**Calculated values of effective electron mass and effective hole mass for crystals of space group P-6m2**

We calculated the effective electron mass and effective hole mass of 6 crystals of space group P-6m2 with PBE as implemented in VASP, and the values are collected in the table.

| crystal | electron mass (mₑ) | hole mass (mₑ) |
|---|---|---|
| YSc2BiO6 | 0.51 | 1.75 |
| NaLiS2 | 0.50 | 1.56 |
| Tl3BrF2 | 0.47 | 0.41 |
| Lu2ZrS2N2 | 0.56 | 0.26 |
| YHSe | 0.26 | 0.22 |
| CaCdPCl | 0.04 | 0.08 |

- Among these crystals, the effective electron mass reached its maximum of 0.56 mₑ for Lu2ZrS2N2 and its minimum of 0.04 mₑ for CaCdPCl.
- The effective electron mass tended to be larger where the effective hole mass was larger, with some exceptions.
- For NaLiS2 and Lu2ZrS2N2, the relation was reversed: NaLiS2 had the larger effective hole mass (1.56 mₑ, compared with 0.26 mₑ), yet its effective electron mass (0.50 mₑ) was smaller than that of Lu2ZrS2N2 (0.56 mₑ).